Point defects in crystals that contain niobium: maximum atomic spin moment and gap between filled and empty levels

The table below lists 10 point defects in crystals that contain niobium with their maximum atomic spin moment and gap between filled and empty levels, all of them calculated with PBEsol in the unnamed plane-wave code.

```
crystal,crystal structure,defect,max. spin moment of an atom (μB),gap between filled and empty levels (eV)
Ta3NbN4O4,Cm,"Ti-doped, cell of 48 atoms",0.1,0.0
NbCu3S4,P-43m,"Nb vacancy, cell of 31 atoms",0.1,0.0
LaNbO4,I4_1/a,25% Hf,0.1,0.0
NbTl3S4,I-43m,8.33% Hg,0.3,0.1
TaNbO5,Pm,"N-doped, cell of 28 atoms",0.6,0.6
KLi4NbO5,P-1,"Li-on-Nb antisite, cell of 44 atoms",0.7,0.0
Y2TaNbO8,C2,"Nb vacancy, cell of 47 atoms",1.1,0.3
LiNbO3,R-3,"Ru-doped, cell of 40 atoms",1.5,1.0
Nb2Ag2N3F3,C2,25% Co,1.7,0.3
Lu2NbVO8,I-4,"Eu-doped, cell of 24 atoms",5.9,0.2
```

The maximum atomic spin moment and the gap between filled and empty levels go the same way on the whole, in that the larger the one, the larger the other, as a rule rather than without fail. Compare Eu-doped Lu2NbVO8 with N-doped TaNbO5. The maximum atomic spin moment is larger for Eu-doped Lu2NbVO8 (5.9 μB against 0.6 μB), but the gap between filled and empty levels of Eu-doped Lu2NbVO8 is smaller (0.2 eV against 0.6 eV).